Refractive index at 193 nm, refractive index at 589 nm and median optical transition energy of crystals of space group P4_2/mnm

For 6 crystals of space group P4_2/mnm, the table gives the refractive index at 193 nm, refractive index at 589 nm and median optical transition energy, as calculated with r2SCAN in VASP. No calculation is needed for the mean atomic mass, which follows from the formula.

| crystal | refractive index at 193 nm | mean atomic mass (u) | refractive index at 589 nm | median optical transition energy (eV) |
|---|---|---|---|---|
| In3Fe | 0.6 | 100.08 | 5.25 | 2.342 |
| Ta2ZnO6 | 1.9 | 58.14 | 2.37 | 7.209 |
| In3Os | 1.0 | 133.67 | 4.62 | 3.147 |
| BeO | 1.8 | 12.51 | 1.67 | 15.157 |
| BeS | 4.0 | 20.54 | 2.31 | 7.941 |
| LiO | 1.9 | 11.47 | 1.62 | 9.804 |

The highest median optical transition energy belongs to BeO, at 15.157 eV. The lowest belongs to In3Fe, at 2.342 eV. In most cases, the crystal with the higher refractive index at 589 nm has the lower median optical transition energy. BeO and LiO go against this. BeO has the higher refractive index at 589 nm (1.67 against 1.62), yet its median optical transition energy is higher: 15.157 eV against 9.804 eV. Mean median optical transition energy: 10.723 eV for the 3 crystals that contain oxygen, 4.477 eV for the rest.